Films with (001) faces: electron affinity and minimum direct gap

The following table gives calculated values of electron affinity and minimum direct gap for 11 films with (001) faces. All calculations used PBE and were run in CP2K. These calculations start from structures relaxed with PBEsol.

\begin{tabular}{lrrrr}
\hline
crystal & crystal structure & film & electron affinity (eV) & minimum direct gap (eV) \\
\hline
LaTaO4(001) & P2\_1/c & 7.6 Å & 1.6 & 4.11 \\
SnF2(001) & P4\_12\_12 & 10.3 Å & 2.5 & 2.93 \\
PbI2(001) & rutile & 4.7 Å & 3.6 & 2.54 \\
HfTiO4(001) & P2/c & 10.1 Å & 3.7 & 2.25 \\
MgTi2O5(001) & Cmcm & 10.0 Å & 3.9 & 2.58 \\
LiScTe4(001) & P2\_1/c & 13.9 Å & 4.3 & 0.56 \\
MoPbO4(001) & I4\_1/a & 9.0 Å & 4.5 & 2.60 \\
BiVO4(001) & I4\_1/a & 8.7 Å & 5.3 & 1.95 \\
SiGeO4(001) & P-42\_1m & 11.1 Å & 5.4 & 0.93 \\
ZnWO4(001) & P2/c & 7.4 Å & 5.5 & 2.15 \\
ZnSnO3(001) & – & 12 Å, O at the surface & 6.4 & 1.67 \\
\hline
\end{tabular}

The largest minimum direct gap in the table belongs to LaTaO4(001), with 4.11 eV. The smallest belongs to LiScTe4(001), with 0.56 eV. A larger minimum direct gap mostly goes with a smaller electron affinity in this table. An exception: ZnWO4(001) has a larger minimum direct gap than LiScTe4(001) (2.15 eV and 0.56 eV), but the electron affinity of ZnWO4(001), 5.5 eV, is larger than that of LiScTe4(001), 4.3 eV.